### Fermi velocity and density of states near the Fermi level computed for crystals of three elements

The Fermi velocity and density of states near the Fermi level given here for 13 crystals of three elements are results of PW91 calculations carried out with Quantum ESPRESSO. The calculations were based on structures previously relaxed with PBEsol.

| crystal | structure | mean Fermi velocity (×10⁵ m/s) | DOS within 0.2 eV of the Fermi level (states/eV per atom) |
|---|---|---|---|
| InAu2Pd | P4/mmm | 7.172 | 0.42 |
| WMoN2 | P3m1 | 3.713 | 0.65 |
| Nb2CN | P3m1 | 3.662 | 0.70 |
| InAuSb2 | P3m1 | 6.507 | 0.52 |
| ZnCuSe2 | R3m | 4.539 | 0.48 |
| Hg2AsI | P3m1 | 6.587 | 0.31 |
| InAuP2 | R3m | 6.175 | 0.54 |
| HgSiBi2 | P3m1 | 4.528 | 0.52 |
| CoPtO2 | R-3m | 6.711 | 0.15 |
| Hg2AsCl | P3m1 | 6.698 | 0.28 |
| MgScAg2 | Heusler | 5.209 | 0.67 |
| TaVN2 | P4/mmm | 4.816 | 0.74 |
| HgGeBi2 | P3m1 | 4.292 | 0.49 |

Where the Fermi velocity is higher, the density of states near the Fermi level is usually lower. MgScAg2 does not follow this tendency. Compared with HgGeBi2, it has the higher Fermi velocity (5.209 ×10⁵ m/s against 4.292 ×10⁵ m/s), but the higher density of states near the Fermi level (0.67 states/eV per atom against 0.49 states/eV per atom). The highest density of states near the Fermi level in the table is found for TaVN2 (0.74 states/eV per atom), the lowest for CoPtO2 (0.15 states/eV per atom).